### Computed density, volume per atom and formation energy across crystals that contain bismuth

The table lists the density, volume per atom and formation energy of 8 crystals that contain bismuth, calculated with PET-OMat-S in UPET 0.3.1. The column for mean atomic mass is derived from the formula alone.

```json
[
  {"crystal": "Li2NbBiS6", "structure": "R-3", "density (g/cm³)": 3.920, "mean atomic mass (u)": 51, "volume per atom (Å³)": 21.524, "formation energy (eV/atom)": -0.543},
  {"crystal": "NaLiBi2Te4", "structure": "Pmma", "density (g/cm³)": 6.220, "mean atomic mass (u)": 120, "volume per atom (Å³)": 31.980, "formation energy (eV/atom)": -0.478},
  {"crystal": "Ga2Au4Sn4BiSb", "structure": "P-42m", "density (g/cm³)": 9.491, "mean atomic mass (u)": 144, "volume per atom (Å³)": 25.265, "formation energy (eV/atom)": -0.124},
  {"crystal": "ZnHgBiI", "structure": "P3m1", "density (g/cm³)": 6.653, "mean atomic mass (u)": 150, "volume per atom (Å³)": 37.556, "formation energy (eV/atom)": -0.119},
  {"crystal": "CoPdBiAs", "structure": "Pmm2", "density (g/cm³)": 10.056, "mean atomic mass (u)": 112, "volume per atom (Å³)": 18.547, "formation energy (eV/atom)": -0.079},
  {"crystal": "In4BiSb3", "structure": "Cm", "density (g/cm³)": 5.732, "mean atomic mass (u)": 129, "volume per atom (Å³)": 37.424, "formation energy (eV/atom)": -0.075},
  {"crystal": "Bi3P", "structure": "Cm", "density (g/cm³)": 8.517, "mean atomic mass (u)": 164, "volume per atom (Å³)": 32.067, "formation energy (eV/atom)": 0.119},
  {"crystal": "BiH3", "structure": "ReO3 type", "density (g/cm³)": 4.693, "mean atomic mass (u)": 53, "volume per atom (Å³)": 18.752, "formation energy (eV/atom)": 0.481}
]
```

As a tendency, the volume per atom grows with the mean atomic mass across these crystals. Compare CoPdBiAs and Li2NbBiS6: the mean atomic mass is 112 u for CoPdBiAs and 51 u for Li2NbBiS6, yet the volume per atom of CoPdBiAs, 18.547 Å³, is smaller than that of Li2NbBiS6, 21.524 Å³. The volume per atom ranges from 18.547 Å³ for CoPdBiAs to 37.556 Å³ for ZnHgBiI.